# Computed volume per atom, maximum zone-centre phonon frequency without LO shift and minimum optical phonon frequency, crystals that contain copper

The table lists volume per atom, maximum zone-centre phonon frequency without LO shift and minimum optical phonon frequency for 13 crystals that contain copper, calculated with EAM in LAMMPS 22 Jul 2025. Mean atomic mass comes from the formula alone, not from the calculations.

```
crystal       structure  volume per atom (Å³)  max. phonon at Γ, no LO shift (cm⁻¹)  mean atomic mass (u)  min. optical phonon at Γ (cm⁻¹)
Fe2CoCu            P2/m                11.582                                290.56                    59                            96.07
CoCu5            P4/mmm                11.710                                286.80                    63                            84.71
NiCuAgPd             Cm                14.031                                235.13                    84                            89.99
Al2Cu            P4/mmm                17.257                                327.76                    39                            77.69
CuAgPt     half-Heusler                15.925                                229.38                   122                           134.92
Ti3Cu        Cu3Au type                16.376                                299.23                    52                           158.19
AlCuAg             Imma                16.144                                313.53                    66                           −79.99
Co7Cu              Cmm2                11.204                                315.57                    60                           128.24
Cu3Ag2Pt             Cm                14.196                                217.77                   100                            64.26
CoCu               Pmmn                11.466                                301.11                    61                           120.30
Ni2Cu7            P-31m                11.714                                235.31                    62                            96.47
Co3Ni2Cu3         P-6m2                12.556                                299.47                    61                           −72.37
CoCu2Ag            P2/m                13.313                                254.72                    73                            50.78
```

Where the maximum zone-centre phonon frequency without LO shift is higher, the mean atomic mass is lower in most cases. AlCuAg and Fe2CoCu run against this: AlCuAg has the higher maximum zone-centre phonon frequency without LO shift (313.53 cm⁻¹ against 290.56 cm⁻¹), yet its mean atomic mass is higher, 66 u against 59 u. Averaged over the 5 crystals that contain silver, the maximum zone-centre phonon frequency without LO shift is 250.11 cm⁻¹, against 294.48 cm⁻¹ for the remaining ones. Imaginary frequencies appear in the table as negative values, and their presence means the structure is not stable in this form.